## Mean nearest-neighbour distance and estimated Vickers hardness for a set of crystals of space group P-43m

Listed are 11 crystals of space group P-43m and their mean nearest-neighbour distance and estimated Vickers hardness. The calculations used r2SCAN and were carried out in VASP.

| crystal | mean nearest-neighbour distance (Å) | estimated Vickers hardness (GPa) |
|---|---|---|
| B4AsP3 | 1.98 | 24.8 |
| Ga3BN4 | 1.75 | 22.2 |
| AlIn3N4 | 2.01 | 10.4 |
| Si4Ge3Sn | 2.44 | 8.5 |
| Si3Ge4Sn | 2.45 | 8.2 |
| Si5Sn3 | 2.47 | 7.1 |
| GaAl3As4 | 2.46 | 6.9 |
| SiGe4Sn3 | 2.52 | 6.1 |
| Al3GaSb4 | 2.67 | 4.9 |
| In4SbP3 | 2.61 | 4.6 |
| In4As3N | 2.40 | 4.4 |

Al3GaSb4 has the largest mean nearest-neighbour distance in the table, 2.67 Å. The smallest mean nearest-neighbour distance belongs to Ga3BN4, at 1.75 Å. In most pairs of crystals, the one with the higher estimated Vickers hardness has the smaller mean nearest-neighbour distance. Not every crystal fits. Si5Sn3 has the higher estimated Vickers hardness (7.1 GPa, against 4.4 GPa for In4As3N) but the larger mean nearest-neighbour distance (2.47 Å, against 2.40 Å).